# Results for single layers: density of states near the Fermi level, mean nearest-neighbour distance and work function

The table lists the density of states near the Fermi level, mean nearest-neighbour distance and work function of 7 single layers, calculated with r2SCAN+D3(BJ) in the unnamed plane-wave code.

```
crystal     DOS within 0.2 eV of the Fermi level (states/eV per atom)  mean nearest-neighbour distance (Å)  work function (eV)
Ta5Te2                                                          0.598                                2.872                3.82
TiTe2                                                           0.387                                2.768                4.95
TiSe2                                                           0.272                                2.549                5.43
TaMo4Se10                                                       0.400                                2.531                5.60
NbSnS4                                                          0.432                                2.498                5.75
Nb2W2MoS10                                                      0.331                                2.413                5.99
NbMoS4                                                          0.450                                2.422                6.18
```

A tendency is seen for the work function to be smaller where the mean nearest-neighbour distance is larger. One deviation is found for NbMoS4 and Nb2W2MoS10. The mean nearest-neighbour distance is 2.422 Å for NbMoS4 and 2.413 Å for Nb2W2MoS10, while the work function is 6.18 eV and 5.99 eV, so the work function of NbMoS4 is larger despite its larger mean nearest-neighbour distance. The mean nearest-neighbour distance ranges from 2.413 Å for Nb2W2MoS10 to 2.872 Å for Ta5Te2.